# Memo on formation energy and net spin moment per atom of crystals of space group C2/m

This memo covers 13 crystals of space group C2/m. For each one the table gives the formation energy and net spin moment per atom, calculated with PBE+U in VASP.

| crystal | formation energy (eV/atom) | net moment per atom (μB) |
|---|---|---|
| Eu2MgCdP3 | -0.86 | 2.0 |
| Li4Mn3NiO8 | -2.04 | 0.8 |
| Na2Cr9O19 | -1.94 | 0.6 |
| Mg2Ni9O13 | -1.40 | 0.6 |
| Li3CrNi4O8 | -1.68 | 0.6 |
| KTl2NiF6 | -2.24 | 0.3 |
| Rb2Fe3GeF12 | -2.79 | 0.2 |
| Na5Cr2F13 | -2.85 | 0.2 |
| Li3Cr3CoO8 | -2.17 | 0.1 |
| V4HgO10 | -2.15 | 0.1 |
| Na2Mn2TeO6 | -1.92 | 0.0 |
| Na3MnNi2O6 | -1.64 | 0.0 |
| RbLiMnO2 | -1.84 | 0.0 |

Eu2MgCdP3 has the highest formation energy in the table, at -0.86 eV/atom, and Na5Cr2F13 the lowest formation energy, at -2.85 eV/atom. I see no clear relation between formation energy and net spin moment per atom in this table.

Calculations of this kind cannot tell me whether every crystal here can be made, and some are known only on paper.